## Crystals with the spinel structure that contain selenium: calculated Poisson's ratio and lattice parameter a

The following table gives the Poisson's ratio and lattice parameter a for 7 crystals with the spinel structure that contain selenium. These values come from PET-OMAD-S calculations carried out in UPET. Mean atomic masses are obtained from the formula and are not results of the calculations.

| crystal | Poisson's ratio | a (Å) | mean atomic mass (u) |
|---|---|---|---|
| CaCo2Se4 | 0.392 | 10.50 | 67.69 |
| CaY2Se4 | 0.383 | 11.85 | 76.25 |
| Y2MgSe4 | 0.342 | 11.54 | 74.00 |
| Y2ZnSe4 | 0.328 | 11.35 | 79.87 |
| Al2CdSe4 | 0.326 | 10.81 | 68.89 |
| HgAl2Se4 | 0.308 | 10.84 | 81.49 |
| ZnAl2Se4 | 0.283 | 10.55 | 62.18 |

- Values of the Poisson's ratio lie between 0.283, for ZnAl2Se4, and 0.392, for CaCo2Se4.
- Across these crystals, the Poisson's ratio does not follow the lattice parameter a in any clear way.
- The mean Poisson's ratio is 0.306 among the 3 crystals that contain aluminium and 0.361 among the rest.